Table of density, volume per atom, longitudinal speed of sound and minimum optical phonon frequency: crystals that contain carbon

The table below lists the density, volume per atom, longitudinal speed of sound and minimum optical phonon frequency of 11 crystals that contain carbon, which I calculated with PET-MAD-S 1.6 in UPET.

| crystal | density (g/cm³) | volume per atom (Å³) | longitudinal speed of sound (km/s) | min. optical phonon at Γ (cm⁻¹) |
|---|---|---|---|---|
| Zr3CN2 (P-3m1) | 6.96 | 12.5 | 7.708 | 129.6 |
| Ti3V3Al2C4 (P-3m1) | 4.70 | 11.7 | 8.372 | 82.9 |
| ZrNbC2 (P4/mmm) | 7.15 | 12.1 | 8.142 | 192.9 |
| Ca3Hf3Ge2C2 (P-4m2) | 7.03 | 19.5 | 4.999 | 48.2 |
| Ta3NbC2 (C2/m) | 13.15 | 13.9 | 5.371 | 109.1 |
| W4C3 (Cmmm) | 16.46 | 11.1 | 6.014 | 95.6 |
| LaRuC (P4/nmm) | 7.24 | 19.3 | 4.720 | 69.3 |
| Ba2Li2CS (P-6m2) | 4.22 | 21.8 | 4.052 | 52.5 |
| Ta3MoC4 (Pmmm) | 13.08 | 10.9 | 5.873 | -128.6 |
| Ta4CN (P312) | 15.31 | 13.6 | 5.246 | 81.3 |
| K4GeCS6 (P-62m) | 2.13 | 28.1 | 3.887 | 31.4 |

Sorting by longitudinal speed of sound roughly sorts by minimum optical phonon frequency too, since higher longitudinal speeds of sound tend to come with higher minimum optical phonon frequencies. An exception is Ta3MoC4: its longitudinal speed of sound is higher than that of LaRuC (5.873 km/s against 4.720 km/s), yet its minimum optical phonon frequency is lower (-128.6 cm⁻¹ against 69.3 cm⁻¹). Ti3V3Al2C4 and Zr3CN2 also go against the trend: Ti3V3Al2C4 has the higher longitudinal speed of sound (8.372 km/s against 7.708 km/s), yet its minimum optical phonon frequency is lower, 82.9 cm⁻¹ against 129.6 cm⁻¹ for Zr3CN2. ZrNbC2 has the highest minimum optical phonon frequency in the table, 192.9 cm⁻¹, and Ta3MoC4 has the lowest minimum optical phonon frequency, -128.6 cm⁻¹.

Reading the phonon table: any frequency given with a minus sign is really an imaginary one. A structure with such a mode is not stable in this form.